### Computed maximum gap near the Fermi level and defect formation energy of zinc vacancies

We calculated the maximum gap near the Fermi level and defect formation energy of 12 zinc vacancies with PBE in GPAW. The table reports the results.

| crystal | crystal structure | defect | max. gap near the Fermi level (eV) | defect formation energy (eV) |
|---|---|---|---|---|
| Zn4CdSeS4 | Imm2 | Zn vacancy (site 2 of 4), cell of 29 atoms | 1.490 | 4.04 |
| MgZnTe2 | P3m1 | Zn vacancy (site 2 of 2), cell of 31 atoms | 1.315 | 2.54 |
| Zn4Te2SeS | Amm2 | Zn vacancy (next to 2 S and 2 Te), cell of 31 atoms | 1.010 | 2.35 |
| MgZnF4 | Cmmm | Zn vacancy, −2% biaxial strain in the (001) plane, cell of 23 atoms | 5.444 | 8.44 |
| ZnCdTe2 | R3m | Zn vacancy, cell of 27 atoms | 0.901 | 2.41 |
| ZnGeP2 | I-42d | Zn vacancy, cell of 31 atoms | 1.119 | 2.95 |
| MgZn3O4 | Pm-3m | Zn vacancy, cell of 31 atoms | 1.217 | 3.65 |
| Zn3Se2S | P6_3mc | Zn vacancy (next to 4 Se), cell of 35 atoms | 1.141 | 3.24 |
| Mg3Zn4O7 | R3m | Zn vacancy (site 2 of 4), cell of 41 atoms | 1.329 | 5.44 |
| Zn2BeTeS2 | Imm2 | Zn vacancy (next to 4 S), cell of 29 atoms | 1.711 | 2.69 |
| Zn3Te2Se | Cmc2_1 | Zn vacancy (site 1 of 3), cell of 23 atoms | 0.935 | 2.34 |
| MgZn4O5 | Cm | Zn vacancy (site 3 of 4), cell of 29 atoms | 1.315 | 5.45 |

Crystals with a higher defect formation energy tend to have a larger maximum gap near the Fermi level as well. Compare the Zn vacancy in MgZn4O5 with the Zn vacancy in Zn2BeTeS2. The defect formation energy is 5.45 eV for the Zn vacancy in MgZn4O5 and 2.69 eV for the Zn vacancy in Zn2BeTeS2. The maximum gap near the Fermi level, however, is 1.315 eV for the Zn vacancy in MgZn4O5 and 1.711 eV for the Zn vacancy in Zn2BeTeS2, so it is smaller for the Zn vacancy in MgZn4O5. A further exception appears when the Zn vacancy in Zn3Se2S is compared with the Zn vacancy in MgZnTe2. Here the Zn vacancy in Zn3Se2S shows the higher defect formation energy (3.24 eV against 2.54 eV). Yet its maximum gap near the Fermi level of 1.141 eV is smaller than the 1.315 eV found for the Zn vacancy in MgZnTe2. The maximum gap near the Fermi level ranges from 0.901 eV for the Zn vacancy in ZnCdTe2 to 5.444 eV for the Zn vacancy in MgZnF4. The defect energies are for neutral defects. They assume that atoms are exchanged with the pure elements.